Calculations with PBEsol in VASP provided the maximum shift of a host atom and density of states near the Fermi level of the 7 oxygen interstitials in the table.

```
crystal	crystal structure	defect	max. shift of a host atom (Å)	DOS within 0.4 eV of the Fermi level (states/eV per atom)
Si11C	Cm	O interstitial, cell of 37 atoms	0.5	0.10
Si3Ge2SnC2	R3m	O interstitial, cell of 33 atoms	0.4	0.11
MoSi2	I4/mmm	O interstitial, cell of 28 atoms	0.3	0.18
GaCuS2	R-3m	O interstitial, cell of 29 atoms	0.8	0.21
CaSb2	Cmcm	O interstitial, cell of 31 atoms	0.3	0.29
Nb2W2C3	I4/mmm	O interstitial, cell of 36 atoms	0.2	0.44
Mg	fcc	O interstitial, cell of 28 atoms	0.1	0.47
```

A higher density of states near the Fermi level is mostly accompanied by a smaller maximum shift of a host atom in this table. The O interstitial in GaCuS2 and the O interstitial in Si3Ge2SnC2 do not follow this trend. The O interstitial in GaCuS2 has the higher density of states near the Fermi level (0.21 states/eV per atom against 0.11 states/eV per atom), but its maximum shift of a host atom is larger (0.8 Å against 0.4 Å). The largest maximum shift of a host atom in the table is found for the O interstitial in GaCuS2, with 0.8 Å. The smallest maximum shift of a host atom is that of the O interstitial in Mg, with 0.1 Å.